Films with (101) faces: mean nearest-neighbour distance and density of states near the Fermi level

Listed below are 7 films with (101) faces. For each, the mean nearest-neighbour distance and density of states near the Fermi level were calculated with PBEsol, using the unnamed plane-wave code.

<table>
<tr><th>crystal</th><th>crystal structure</th><th>film</th><th>mean nearest-neighbour distance (Å)</th><th>DOS within 0.2 eV of the Fermi level (states/eV per atom)</th></tr>
<tr><td>Ti2Co(101)</td><td>I4/mmm</td><td>11.3 Å</td><td>2.45</td><td>1.1</td></tr>
<tr><td>LuScSb(101)</td><td>–</td><td>7 Å, Lu at the surface</td><td>2.95</td><td>1.7</td></tr>
<tr><td>Th3Si2(101)</td><td>P4/mbm</td><td>5.4 Å</td><td>2.75</td><td>1.2</td></tr>
<tr><td>Hf3Si2(101)</td><td>–</td><td>8 Å, Hf at the surface</td><td>2.60</td><td>0.8</td></tr>
<tr><td>Y2BiO2(101)</td><td>I4/mmm</td><td>3.7 Å</td><td>2.33</td><td>0.3</td></tr>
<tr><td>CoSn2(101)</td><td>I4/mcm</td><td>8.2 Å</td><td>2.58</td><td>0.7</td></tr>
<tr><td>AlNiRuSi3(101)</td><td>–</td><td>13 Å, Al at the surface</td><td>2.32</td><td>0.4</td></tr>
</table>

Among these crystals, the mean nearest-neighbour distance is largest for LuScSb(101) (2.95 Å). It is smallest for AlNiRuSi3(101) (2.32 Å). As a rule, a higher density of states near the Fermi level comes with a larger mean nearest-neighbour distance. The trend is clear but not strict. Against the trend, the mean nearest-neighbour distance of Ti2Co(101) is smaller than that of Hf3Si2(101), at 2.45 Å against 2.60 Å. This holds although the density of states near the Fermi level of Ti2Co(101) is higher, at 1.1 states/eV per atom against 0.8 states/eV per atom.